# Computed electron affinity and band gap across films with (110) faces

For each of 7 films with (110) faces, the electron affinity and band gap were calculated with PBE0@PBE, using GPAW, and are entered in the table. Structures were relaxed beforehand with PBEsol.

```
crystal,crystal structure,film,electron affinity (eV),band gap (eV)
Ba2AgSb(110),Heusler,11.6 Å,2.17,1.01
ZnS(110),zinc blende,9.5 Å,2.89,4.35
GaP(110),zinc blende,13.5 Å,3.84,2.24
C(110),diamond,"6.3 Å, H-capped",0.57,3.66
SiGe(110),zinc blende,"9.8 Å, H-capped",2.87,2.32
In2Se3(110),Imm2,7.7 Å,3.92,2.98
ZnSe(110),zinc blende,6.0 Å,3.12,3.62
```

- No clear trend links the electron affinity to the band gap here.
- Matching band gap does not mean matching electron affinity here. C(110) (3.66 eV) has an electron affinity of 0.57 eV, ZnSe(110) (3.62 eV) one of 3.12 eV.
- In2Se3(110) has the largest electron affinity, at 3.92 eV. C(110) has the smallest, at 0.57 eV.